Calculated defect formation energy and density of states near the Fermi level of oxygen vacancies

This table contains calculated defect formation energy and density of states near the Fermi level for 13 oxygen vacancies. Method: r2SCAN. Code: VASP.

```
crystal     crystal structure                                               defect  defect formation energy (eV)  DOS within 0.4 eV of the Fermi level (states/eV per atom)
Ba2NaTa3O9              P-3m1            O vacancy (5-fold site), cell of 29 atoms                          7.10                                                       0.25
Sr2TiTaO6              P4/mmm  O vacancy (next to 1 Ta and 1 Ti), cell of 29 atoms                          6.81                                                       0.26
Ca3InO                  Pm-3m                          O vacancy, cell of 34 atoms                          6.80                                                       0.56
TaNb2VO8                 Cmm2            O vacancy (site 4 of 4), cell of 23 atoms                          6.56                                                       0.34
Ba2TiNbO6              P4/mmm           O vacancy (next to 2 Ti), cell of 29 atoms                          6.54                                                       0.32
TaWO4                 P-42_1m   O vacancy (next to 2 Ta and 1 W), cell of 23 atoms                          6.17                                                       0.37
NbRuO4                   Cmmm  O vacancy (next to 1 Nb and 2 Ru), cell of 23 atoms                          4.29                                                       0.48
Ir2RuWO8                 Cmm2            O vacancy (site 2 of 4), cell of 23 atoms                          3.63                                                       0.42
InAuO2                   R-3m                          O vacancy, cell of 27 atoms                          2.76                                                       0.01
Ba2Cu3O5                 Cmmm            O vacancy (site 3 of 3), cell of 49 atoms                          2.57                                                       0.25
ZnCuO2                   P3m1            O vacancy (site 1 of 6), cell of 47 atoms                          1.79                                                       0.57
Na3InO2                  Pmmm  O vacancy (next to 2 In and 4 Na), cell of 23 atoms                          1.46                                                       0.22
Hf6O                    P-31c                          O vacancy, cell of 41 atoms                          0.12                                                       0.56
```

The O vacancy in ZnCuO2 has the highest density of states near the Fermi level in the table, 0.57 states/eV per atom. The lowest is that of the O vacancy in InAuO2, 0.01 states/eV per atom. No trend linking defect formation energy to density of states near the Fermi level is evident in the data. The O vacancy in Sr2TiTaO6 (defect formation energy 6.81 eV) and the O vacancy in Ca3InO (defect formation energy 6.80 eV) are nearly equal in defect formation energy but not in density of states near the Fermi level, which is 0.26 states/eV per atom for the O vacancy in Sr2TiTaO6 and 0.56 states/eV per atom for the O vacancy in Ca3InO. Energies are for neutral defects. Atoms removed or added are exchanged with the pure elements.